Surface energy and mean nearest-neighbour distance of films that contain sulfur

All values in the table are calculated results: the surface energy and mean nearest-neighbour distance of 7 films that contain sulfur, obtained with Stillinger-Weber in LAMMPS.

| crystal | crystal structure | film | surface energy (J/m²) | mean nearest-neighbour distance (Å) |
|---|---|---|---|---|
| Zn3SeS2(100) | Imm2 | 9.6 Å | 1.084 | 2.373 |
| Zn2Cd3S5(010) | Cm | 8.1 Å | 1.002 | 2.415 |
| ZnCd2SeS2(100) | Imm2 | 8.1 Å | 0.925 | 2.438 |
| CdS(110) | zinc blende | 10.3 Å | 0.919 | 2.527 |
| Cd3SeS2(110) | Cmc2_1 | 12.6 Å | 0.856 | 2.544 |
| Cd3Se2S(100) | I-4m2 | 8.6 Å | 0.819 | 2.573 |
| Cd3TeSeS(010) | Cm | 8.7 Å | 0.724 | 2.596 |

Cd3TeSeS(010) comes out with the largest mean nearest-neighbour distance in the table, 2.596 Å, while Zn3SeS2(100) has the smallest, 2.373 Å. For these crystals, the ranking by mean nearest-neighbour distance is the ranking by surface energy turned upside down, all the way through.